The following table gives calculated values of formation energy, density and shear modulus for 11 crystals that contain nitrogen. The calculations were carried out in UPET 0.3.1 at the PET-OMAD-S level.

```
crystal      structure  formation energy (eV/atom)  density (g/cm³)  shear modulus (GPa)
HfTi7N8           P2/m                     −1.9492            6.793                  160
YSc2N3          P2_1/m                     −1.9811            5.012                  141
Zr2Nb2RuN5         R3m                     −1.1847            8.343                  119
AlGaInN3          P3m1                     −0.6229            5.659                   78
Al6PN5            P3m1                     −1.1900            3.104                   86
Zr2HfTaN4         P3m1                     −1.7764           11.008                  146
Hf3MoN4          P-6m2                     −1.4889           13.063                  130
ZrHfNb2N4        P-6m2                     −1.6277            9.684                  138
YAl4N5            Immm                     −1.2752            4.592                  125
Na3LiH8N4           C2                     −0.4391            1.382                    6
YSc2Al2InN6         P1                     −1.3508            4.475                   52
```

- Within the table, HfTi7N8 has the highest shear modulus, at 160 GPa, while Na3LiH8N4 has the lowest, at 6 GPa.
- As a rule, though not without exceptions, the crystals with a higher shear modulus are those with a lower formation energy.
- An exception to the trend appears when Zr2Nb2RuN5 is compared with YSc2Al2InN6. The shear modulus of Zr2Nb2RuN5, 119 GPa, is higher than that of YSc2Al2InN6, 52 GPa, and still its formation energy is higher, −1.1847 eV/atom against −1.3508 eV/atom.
- Averaged over the 4 crystals that contain hafnium, the shear modulus comes to 144 GPa, compared with 87 GPa for the others.